### Point defects in crystals that contain oxygen: maximum gap near the Fermi level and distance to the site's neighbours

I ran PBEsol calculations in the unnamed code for 17 point defects in crystals that contain oxygen. The table gives their maximum gap near the Fermi level and distance to the site's neighbours.

| crystal | crystal structure | defect | max. gap near the Fermi level (eV) | mean distance to neighbours (Å) |
|---|---|---|---|---|
| Ta3VO10 | Pm | 10% N | 0.2 | 1.9760 |
| InCuO2 | R-3m | 12.5% S | 0.5 | 2.1194 |
| ZnO | R3m | 6.25% N | 0.5 | 1.9247 |
| NaInRe2O8 | I-4 | N-doped, cell of 24 atoms | 0.6 | 1.7377 |
| KNbO3 | Amm2 | 16.7% S | 0.8 | 2.4203 |
| Na2Al3AgO6 | C2/m | Pb-doped, cell of 48 atoms | 1.2 | 2.2389 |
| ScInCu2O4 | P-3m1 | Zn-doped, −1% biaxial strain in the (0001) plane, cell of 32 atoms | 1.3 | 2.1198 |
| GeO2 | Pbcn | Sn-doped, cell of 24 atoms | 1.7 | 2.0324 |
| In2Si2O7 | C2/m | Ag-doped, cell of 33 atoms | 1.9 | 2.1896 |
| BaTiO3 | Amm2 | Rb-doped, cell of 40 atoms | 2.2 | 2.8622 |
| HfO2 | rutile | 12.5% N | 2.3 | 2.1448 |
| BaAl2O4 | P6_322 | 8.33% Pb | 2.4 | 2.1314 |
| AlBiO3 | R3c | 25% Sb | 2.7 | 2.3481 |
| CaSc2O4 | Cmcm | In-doped, cell of 42 atoms | 2.7 | 2.2791 |
| YNbO4 | P2/c | Zr-doped, cell of 24 atoms | 3.3 | 2.2219 |
| ScNbO4 | P2/c | La-doped, cell of 24 atoms | 3.5 | 2.3734 |
| CaWO4 | I4_1/a | 25% Bi | 3.5 | 2.4444 |

- Crystals with a larger maximum gap near the Fermi level mostly have a larger distance to the site's neighbours as well. It is a tendency, not a strict rule.
- Compare BaAl2O4 with 8.33% Pb with KNbO3 with 16.7% S. BaAl2O4 with 8.33% Pb has the larger maximum gap near the Fermi level of the two, 2.4 eV against 0.8 eV. Its distance to the site's neighbours is still smaller, 2.1314 Å against 2.4203 Å.
- Zr-doped YNbO4 and Rb-doped BaTiO3 form a further exception. Zr-doped YNbO4 has 3.3 eV for its maximum gap near the Fermi level and Rb-doped BaTiO3 has 2.2 eV, so the maximum gap near the Fermi level of Zr-doped YNbO4 is larger. Even so, Zr-doped YNbO4 has a distance to the site's neighbours of 2.2219 Å, which is smaller than the 2.8622 Å of Rb-doped BaTiO3.
- Split the table by whether the crystals contain indium. The 4 that do average 1.1 eV in maximum gap near the Fermi level, the others 2.1 eV.